### Crystals that contain lead: calculated longitudinal speed of sound, Young's modulus, bulk modulus and transverse speed of sound

For 7 crystals that contain lead, the longitudinal speed of sound, Young's modulus, bulk modulus and transverse speed of sound were calculated with LDA using Quantum ESPRESSO, and the results are given below.

```
crystal          structure  longitudinal speed of sound (km/s)  Young's modulus (GPa)  bulk modulus (GPa)  transverse speed of sound (km/s)
SnPb3Te4             Pm-3m                                3.33                     76               50.09                               1.9
SiPbO3    cubic perovskite                                6.68                    351              237.14                               3.8
Pb4SeS3              Pm-3m                                3.65                     86               63.85                               2.0
SrPb3S4              Pm-3m                                3.96                     85               64.11                               2.2
LaSn2Pb             P4/mmm                                3.43                     81               65.51                               1.9
PbTiO3    cubic perovskite                                6.36                    273              207.26                               3.5
Ba3PbSe4             Pm-3m                                3.63                     61               46.57                               2.0
```

Crystals with a higher Young's modulus mostly have a higher bulk modulus as well, though not without exception. Pb4SeS3 has a higher Young's modulus than LaSn2Pb (86 GPa against 81 GPa), yet its bulk modulus is lower: 63.85 GPa against 65.51 GPa. Of all entries, SiPbO3 has the highest Young's modulus, 351 GPa, and Ba3PbSe4 the lowest, 61 GPa.